## Calculated defect formation energy, outward shift of the neighbours and maximum shift of a host atom of point defects in crystals that contain aluminium

The values below are calculated with SevenNet-l3i5 in SevenNet and cover the defect formation energy, outward shift of the neighbours and maximum shift of a host atom of 13 point defects in crystals that contain aluminium.

| crystal | crystal structure | defect | defect formation energy (eV) | mean outward shift of neighbours (Å) | max. shift of a host atom (Å) |
|---|---|---|---|---|---|
| AlIn3O6 | R3 | Al-on-In antisite (site 1 of 3), cell of 40 atoms | -2.702 | -0.18 | 0.232 |
| Al3Ga2Sb2As3 | Cm | Al-on-Ga antisite (next to 4 As), cell of 30 atoms | -0.284 | -0.01 | 0.012 |
| AlGa2As3 | P3m1 | Ga-on-Al antisite, cell of 24 atoms | 0.305 | 0.01 | 0.012 |
| AlB3P4 | P-4m2 | P-on-B antisite (site 2 of 2), cell of 32 atoms | 0.942 | 0.17 | 0.172 |
| Al2In4Sb3As3 | Cm | Sb-on-Al antisite (next to 3 As and 1 Sb), cell of 24 atoms | 1.369 | 0.17 | 0.362 |
| Al3Ga2InN6 | P3m1 | In-on-Ga antisite (site 2 of 2), cell of 36 atoms | 1.545 | 0.15 | 0.155 |
| Ta2Al5Ag | P4/mmm | Al vacancy (next to 8 Al and 4 Ta), cell of 31 atoms | 2.029 | -0.04 | 0.200 |
| AlGaInAs3 | P3m1 | As vacancy (next to 1 Al and 3 Ga), cell of 23 atoms | 2.950 | -0.02 | 0.078 |
| YSc6AlN8 | C2/m | N vacancy (next to 5 Sc and 1 Y), cell of 31 atoms | 3.385 | 0.12 | 0.167 |
| Al2In3P5 | R3m | Al vacancy (site 1 of 2), cell of 29 atoms | 4.118 | -0.05 | 0.185 |
| Ta3AlC2 | P6_3/mmc | C-on-Al antisite, cell of 48 atoms | 4.548 | -0.06 | 0.159 |
| Al2Ga2SiO8 | C2/m | O vacancy (next to 1 Ga and 2 Si), cell of 25 atoms | 4.968 | -0.07 | 0.462 |
| GaAlN2 | P3m1 | Al vacancy, +0.5% biaxial strain in the (0001) plane, cell of 35 atoms | 9.417 | 0.23 | 0.245 |

We find no clear connection between the maximum shift of a host atom and the outward shift of the neighbours of these crystals. The largest outward shift of the neighbours belongs to the Al vacancy in GaAlN2, with 0.23 Å. At the other end, the outward shift of the neighbours of the Al-on-In antisite in AlIn3O6 is smallest, with -0.18 Å.

The defect energies describe neutral defects, with atoms exchanged with the pure elements.